Below are calculated density of states near the Fermi level and maximum shift of a host atom for 12 point defects in crystals that contain germanium. The calculations used GFN1-xTB and ran in tblite.

| crystal | crystal structure | defect | DOS within 0.4 eV of the Fermi level (states/eV per atom) | max. shift of a host atom (Å) |
|---|---|---|---|---|
| Si2Ge5Sn | P3m1 | Ge vacancy (site 2 of 5), cell of 31 atoms | 0.102 | 0.90 |
| Si3Ge2SnC2 | P3m1 | C vacancy (next to 3 Si and 1 Sn), cell of 31 atoms | 0.221 | 0.79 |
| Si4GeSnC4 | R3m | C vacancy (site 2 of 4), cell of 29 atoms | 0.177 | 0.64 |
| Si4Ge3Sn | P3m1 | Si vacancy (next to 1 Ge and 3 Sn), cell of 31 atoms | 0.300 | 0.59 |
| Si3GeSnC3 | P3m1 | Ge vacancy, cell of 31 atoms | 0.132 | 0.50 |
| Ge3C | P3m1 | Ge vacancy (site 2 of 6), cell of 31 atoms | 0.185 | 0.28 |
| GeC | Imm2 | H interstitial, cell of 31 atoms | 0.225 | 0.21 |
| Ge | Pm-3m | N interstitial, cell of 33 atoms | 0.497 | 0.18 |
| Si4Ge5Sn | R3m | Si vacancy (site 2 of 4), cell of 29 atoms | 0.355 | 0.16 |
| Ge9Sn | R3m | Ge vacancy (site 8 of 9), cell of 29 atoms | 0.292 | 0.13 |
| Si4Ge4SnC | Cm | Si-on-Ge antisite (site 2 of 4), cell of 30 atoms | 0.100 | 0.08 |
| SiGe7 | Cm | Ge-on-Si antisite, cell of 32 atoms | 0.087 | 0.03 |

The density of states near the Fermi level and the maximum shift of a host atom vary here without a clear connection. At the top for density of states near the Fermi level stands the N interstitial in Ge, with 0.497 states/eV per atom. At the bottom stands the Ge-on-Si antisite in SiGe7, with 0.087 states/eV per atom. Group the crystals by whether they contain silicon. The 8 that do have a mean density of states near the Fermi level of 0.184 states/eV per atom. The others have 0.300 states/eV per atom.